Calculated maximum atomic spin moment and surface energy for films that contain palladium

The table below gives the maximum atomic spin moment and surface energy of 13 films that contain palladium, calculated with PBE in VASP.

\begin{tabular}{lrrrr}
\hline
crystal & crystal structure & film & max. spin moment of an atom (μB) & surface energy (J/m²) \\
\hline
Ni3Pd(100) & Pmmn & 8.4 Å & 0.76 & 1.616 \\
Ni4Pd(10-11) & R-3m & 8.9 Å & 0.82 & 1.840 \\
Ni3Pd2(110) & I4/mmm & 7.6 Å & 0.84 & 1.711 \\
Ni2PdPt(110) & Pmmm & 6.5 Å & 0.91 & 1.607 \\
NiPd(11-20) & WC type & 4.1 Å & 0.92 & 1.643 \\
NiPd5(10-10) & P-3m1 & 4.8 Å & 0.92 & 1.540 \\
Co2Pd(110) & I4/mmm & 3.7 Å & 1.96 & 1.904 \\
Fe2PdPt(110) & Pmmm & 4.4 Å & 3.05 & 1.628 \\
FePd(11-20) & WC type & 8.2 Å & 3.09 & 1.530 \\
FePd3(100) & Pmmn & 6.7 Å & 3.31 & 1.429 \\
MnFeNiPd(100) & Ama2 & 4.3 Å & 3.93 & 1.533 \\
MnAlNiPd(110) & P4mm & 8.3 Å & 3.98 & 1.388 \\
MnZnPd4(010) & P2\_1/m & 4.1 Å & 4.14 & 1.376 \\
\hline
\end{tabular}

Of all the crystals listed, MnZnPd4(010) has the largest maximum atomic spin moment (4.14 μB) and Ni3Pd(100) the smallest (0.76 μB). Compare surface energy and maximum atomic spin moment and you find that the higher the surface energy, the smaller the maximum atomic spin moment, in most but not all cases. Co2Pd(110) and Ni3Pd(100) run against this: Co2Pd(110) has the higher surface energy (1.904 J/m² against 1.616 J/m²), yet its maximum atomic spin moment is larger (1.96 μB against 0.76 μB).